Using FLEUR with PBE, we computed the band gaps for a set of 8 crystals that contain lead, listed in the table that follows. Before these calculations, all structures had been relaxed with PBEsol. Unlike the other columns, the mean atomic mass is taken straight from the formula.

```
crystal     structure  mean atomic mass (u)  band gap (eV)
La2Al3Pb         Pmm2                  94.3            0.0
NbInPb2O6      P4/mmm                  71.8            1.0
SiPbSb2           R3m                 119.7            0.0
Ti2SnPb3O9     P4/mmm                  65.3            1.8
ZnPbSeS          P3m1                  95.9            0.7
AuRhPb4          I422                 188.1            0.0
CsPb2Cl5       I4/mcm                  90.6            3.9
CaTi2PbO6        Cmcm                  43.9            1.2
```

There is a general tendency for a higher mean atomic mass to come with a smaller band gap, with some exceptions. An exception to this trend shows up with CsPb2Cl5 and CaTi2PbO6. Although CsPb2Cl5 has the higher mean atomic mass of the two (90.6 u against 43.9 u), its band gap is larger, at 3.9 eV against 1.2 eV.

Not every crystal here is known to be makeable. Calculations of this kind can't settle that, and some exist only on paper.